**Calculated bulk modulus, Poisson's ratio and transverse speed of sound of crystals of four elements**

Bulk modulus, Poisson's ratio and transverse speed of sound, calculated with Stillinger-Weber in LAMMPS, for 17 crystals of four elements. Values are below.

| crystal | structure | bulk modulus (GPa) | Poisson's ratio | transverse speed of sound (km/s) |
|---|---|---|---|---|
| ZnCd4HgTe6 | Pm | 44.42 | 0.3111 | 1.8 |
| Zn2CdHg3Te6 | P1 | 45.66 | 0.3338 | 1.6 |
| Zn2CdHg3Te6 | Cm | 45.97 | 0.3330 | 1.6 |
| ZnHg7Te5Se3 | R3m | 46.79 | 0.3438 | 1.4 |
| Zn2CdHgTe4 | P-42m | 47.44 | 0.3291 | 1.7 |
| Hg6Te3Se2S | P3m1 | 48.05 | 0.3480 | 1.4 |
| ZnHg3Te3S | Pmm2 | 49.53 | 0.3465 | 1.5 |
| Cd4HgTeSe4 | Cm | 50.42 | 0.2833 | 2.0 |
| ZnHg8Te6S3 | P31m | 50.88 | 0.3489 | 1.5 |
| Hg6TeSe4S | P3m1 | 51.10 | 0.3446 | 1.5 |
| Cd4TeSeS2 | P3m1 | 53.07 | 0.2593 | 2.4 |
| ZnCd3HgSe5 | Cm | 55.77 | 0.2842 | 2.1 |
| ZnCd3HgSe5 | Cc | 55.90 | 0.2834 | 2.1 |
| Cd12Te2SeS9 | P31m | 57.36 | 0.2460 | 2.6 |
| Cd5HgSeS5 | Cm | 60.52 | 0.2486 | 2.6 |
| Zn6TeSe3S2 | C2 | 76.94 | 0.3114 | 2.6 |
| Zn4TeSeS2 | Amm2 | 85.61 | 0.3186 | 2.7 |

Where the bulk modulus is higher, the transverse speed of sound is mostly higher as well. Not all pairs follow. For Hg6Te3Se2S, bulk modulus is 48.05 GPa and transverse speed of sound is 1.4 km/s. For ZnCd4HgTe6, bulk modulus is 44.42 GPa and transverse speed of sound is 1.8 km/s. So the higher bulk modulus comes with the lower transverse speed of sound here. Average bulk modulus: 50.19 GPa over the 13 crystals that contain mercury, 68.25 GPa over all others.